Values of Poisson's ratio, elastic constant C33, formation energy and transverse speed of sound for 12 crystals that contain niobium are given below. They were computed with SevenNet 0.13.0 using SevenNet-0.

| crystal | Poisson's ratio | C33 (GPa) | formation energy (eV/atom) | transverse speed of sound (km/s) |
|---|---|---|---|---|
| TiNbCN (P3m1) | 0.30 | 597 | -0.82 | 4.25 |
| NbSiC2 (P6_3mc) | 0.34 | 319 | -0.06 | 3.71 |
| Sr3Hf2NbO9 (P4/mmm) | 0.29 | 317 | -3.18 | 3.43 |
| TaNbCN (P-6m2) | 0.31 | 652 | -0.58 | 3.33 |
| HfTiNbN3 (P3m1) | 0.36 | 348 | -1.52 | 3.07 |
| Ba2Nb3PbO9 (P4/mmm) | 0.33 | 288 | -2.53 | 3.03 |
| Nb2Fe3Mo (R-3m) | 0.35 | 248 | -0.14 | 2.58 |
| Li2NbAsO6 (R3) | 0.34 | 94 | -1.99 | 2.47 |
| ScNbInC (P6_3mc) | 0.35 | 181 | -0.60 | 2.47 |
| NbAlCo2 (P4/mmm) | 0.40 | 331 | -0.38 | 2.46 |
| NbMo3 (P4/mmm) | 0.42 | 289 | -0.14 | 2.01 |
| NbPt6Mo (P-6m2) | 0.40 | 322 | -0.50 | 1.66 |

Transverse speed of sound: maximum 4.25 km/s for TiNbCN, minimum 1.66 km/s for NbPt6Mo. The data show a general tendency for Poisson's ratio to fall as transverse speed of sound rises. The tendency does not hold for HfTiNbN3 compared with Li2NbAsO6. Although HfTiNbN3 has the higher transverse speed of sound (3.07 km/s, against 2.47 km/s for Li2NbAsO6), its Poisson's ratio of 0.36 is higher than the 0.34 of Li2NbAsO6. The 3 crystals that contain molybdenum have a mean transverse speed of sound of 2.08 km/s. For the others, the mean is 3.14 km/s.